The table lists density of states near the Fermi level and lattice parameter a for 6 crystals of space group I4/mmm that contain carbon, calculated with optB88-vdW in SIESTA.

| crystal | DOS within 0.2 eV of the Fermi level (states/eV per atom) | a (Å) |
|---|---|---|
| LuNi2P2C | 0.514 | 3.66 |
| LuNi2B2C | 0.505 | 3.47 |
| LuGa2Ni2C | 0.458 | 3.53 |
| ZrTa2C3 | 0.308 | 3.22 |
| ZrTi2C3 | 0.137 | 3.18 |
| ZrHf2C3 | 0.132 | 3.31 |

Of all entries, LuNi2P2C has the largest lattice parameter a, 3.66 Å, and ZrTi2C3 the smallest, 3.18 Å. Crystals with a higher density of states near the Fermi level mostly have a larger lattice parameter a as well. LuNi2B2C and LuGa2Ni2C deviate from this tendency. LuNi2B2C has the higher density of states near the Fermi level of the two (0.505 states/eV per atom against 0.458 states/eV per atom), yet its lattice parameter a is smaller than that of LuGa2Ni2C (3.47 Å against 3.53 Å).